Electron affinity, surface energy and ionisation energy computed for films that contain magnesium

For 10 films that contain magnesium, the electron affinity, surface energy and ionisation energy were calculated with PBE in VASP and collected in the table below.

\begin{tabular}{lrrrrr}
\hline
crystal & crystal structure & film & electron affinity (eV) & surface energy (J/m²) & ionisation energy (eV) \\
\hline
MgZn3O4(010) & Amm2 & 7.9 Å & 5.780 & 2.53 & 5.85 \\
MgTaNbO6(100) & P4\_2nm & 9.5 Å & 5.051 & 0.87 & 7.93 \\
MgSnAs2(11-20) & R3m & 6.5 Å & 4.920 & 0.51 & 5.00 \\
MgZn2O3(010) & Imm2 & 19.6 Å & 4.644 & 0.91 & 6.12 \\
MgZnSeS(11-20) & P3m1 & 16.1 Å & 3.797 & 0.29 & 5.98 \\
MgZnO2(100) & Pmn2\_1 & 9.9 Å & 3.692 & 1.11 & 5.76 \\
MgZn3SeS3(11-20) & R3m & 9.9 Å & 3.608 & 0.38 & 5.90 \\
Mg4CdO5(010) & Immm & 8.8 Å & 2.889 & 0.68 & 5.00 \\
CaMgGe(110) & half-Heusler & 4.8 Å & 2.727 & 0.63 & 3.30 \\
BaMg2P2(11-20) & P-3m1 & 8.8 Å & 2.547 & 0.71 & 4.04 \\
\hline
\end{tabular}

- No crystal in the table exceeded MgZn3O4(010) in electron affinity, which came to 5.780 eV, and none fell below BaMg2P2(11-20), at 2.547 eV.
- Crystals with a larger electron affinity tended to have a higher ionisation energy as well.
- The tendency did not hold for MgSnAs2(11-20) and MgZn3SeS3(11-20). With a larger electron affinity (4.920 eV against 3.608 eV), MgSnAs2(11-20) nevertheless had the lower ionisation energy of the two (5.00 eV against 5.90 eV).